I calculated the bulk modulus, elastic constant C13, mean nearest-neighbour distance and elastic constant C33 of 9 crystals of four elements with PBEsol. The program used was VASP. The results are collected in the table.

| crystal | bulk modulus (GPa) | C13 (GPa) | mean nearest-neighbour distance (Å) | C33 (GPa) |
|---|---|---|---|---|
| BaSrCdAs2 (P3m1) | 41.89 | 29.21 | 2.98 | 52 |
| Ga2InB2P5 (I-4m2) | 103.19 | 69.48 | 2.18 | 195 |
| Hf2NbCN2 (P3m1) | 288.01 | 191.57 | 2.22 | 482 |
| ZrHfCO (P3m1) | 220.79 | 116.48 | 2.26 | 397 |
| Y2AlInN4 (P3m1) | 129.28 | 105.84 | 2.08 | 156 |
| MgTiAl2N4 (P-6m2) | 186.35 | 73.21 | 1.93 | 312 |
| Ga2In2SbAs3 (R3m) | 56.79 | 30.87 | 2.53 | 113 |
| Be2SiSnAs4 (I-4) | 73.72 | 49.49 | 2.31 | 120 |
| Al3AsPN (P3m1) | 94.15 | 58.19 | 2.15 | 207 |

The highest bulk modulus in the table belongs to Hf2NbCN2 (288.01 GPa). The lowest bulk modulus belongs to BaSrCdAs2 (41.89 GPa). In most cases, a higher bulk modulus goes with a higher elastic constant C13. Comparing MgTiAl2N4 and Y2AlInN4 shows an exception. The bulk modulus is higher for MgTiAl2N4 (186.35 GPa) than for Y2AlInN4 (129.28 GPa). The elastic constant C13, however, is lower for MgTiAl2N4 (73.21 GPa) than for Y2AlInN4 (105.84 GPa). The 4 crystals that contain arsenic have a mean bulk modulus of 66.64 GPa. The other crystals have a mean bulk modulus of 185.52 GPa.